# Calculated density, mean nearest-neighbour distance and band gap for crystals that contain hydrogen

Here we look at 9 crystals that contain hydrogen. For each one the table gives density, mean nearest-neighbour distance and band gap, calculated with r2SCAN+D3(BJ) using GPAW.

| crystal | density (g/cm³) | mean nearest-neighbour distance (Å) | band gap (eV) |
|---|---|---|---|
| Zn2PH (P-6m2) | 4.301 | 2.29 | 0.0 |
| KNaH2 (P4/mmm) | 1.480 | 2.62 | 3.0 |
| KH (rock salt) | 1.545 | 2.78 | 3.9 |
| HBr (I4mm) | 2.914 | 1.43 | 4.7 |
| HBr (Cmc2_1) | 3.130 | 1.46 | 5.3 |
| ScHO2 (Pnma) | 3.315 | 1.45 | 5.3 |
| H2O (P4_2nm) | 1.634 | 0.98 | 6.5 |
| HCl (Cmc2_1) | 1.747 | 1.31 | 6.5 |
| NaHF2 (R-3m) | 2.241 | 1.42 | 7.9 |

Of all the crystals here, NaHF2 has the largest band gap, with 7.9 eV. The smallest band gap is found for Zn2PH, with 0.0 eV. Sorting the rows by band gap reveals a pattern. Crystals whose band gap is larger tend to have a mean nearest-neighbour distance that is smaller, though not in every case. KH and Zn2PH go against this tendency. KH has the larger band gap of the two (3.9 eV and 0.0 eV), but its mean nearest-neighbour distance of 2.78 Å is larger than that of Zn2PH, which is 2.29 Å.